We calculated the mean nearest-neighbour distance, band gap and ionisation energy of 12 films that contain oxygen with r2SCAN, using the unnamed plane-wave code. The results are given in the table.

```
crystal,crystal structure,film,mean nearest-neighbour distance (Å),band gap (eV),ionisation energy (eV)
Na2HfZnO4(010),C2/m,7.8 Å,2.0756,2.08,4.3
MgZnO2(11-20),R-3m,4.5 Å,2.0451,0.46,4.5
Lu4S5O(100),C2,14.7 Å,2.4051,2.91,5.8
Lu2Si3N4O3(100),P-42_1m,7.6 Å,1.7165,1.66,4.6
Na3VO4(100),I-42m,7.5 Å,1.8879,2.63,5.8
ScInO3(10-11),R-3,13.2 Å,2.0402,2.84,6.3
TiZnO3(010),Pna2_1,5.1 Å,1.8489,3.42,6.8
Ba3ZnN2O(110),P4/mmm,11.5 Å,2.2595,0.69,2.4
HfGeO4(101),I4_1/a,4.4 Å,1.7909,4.15,7.3
ScAlMgO4(11-20),R3m,6.5 Å,1.8824,4.34,6.0
SrBiClO2(100),Cmcm,11.4 Å,2.3664,2.08,6.1
TaBO4(110),I4_1/amd,13.2 Å,1.5675,3.81,8.4
```

The band gap is largest for ScAlMgO4(11-20) and smallest for MgZnO2(11-20). Where the ionisation energy is higher, the band gap is usually larger too. For TiZnO3(010) and ScAlMgO4(11-20) the order is not as expected. TiZnO3(010) has a higher ionisation energy (6.8 eV against 6.0 eV) and a smaller band gap (3.42 eV against 4.34 eV). A second deviation occurs for SrBiClO2(100) and Lu4S5O(100). Although the ionisation energy of SrBiClO2(100) is higher (6.1 eV against 5.8 eV), its band gap is smaller (2.08 eV against 2.91 eV). ScAlMgO4(11-20) and SrBiClO2(100) have nearly the same ionisation energy, 6.0 eV and 6.1 eV. Their band gaps differ clearly, 4.34 eV against 2.08 eV.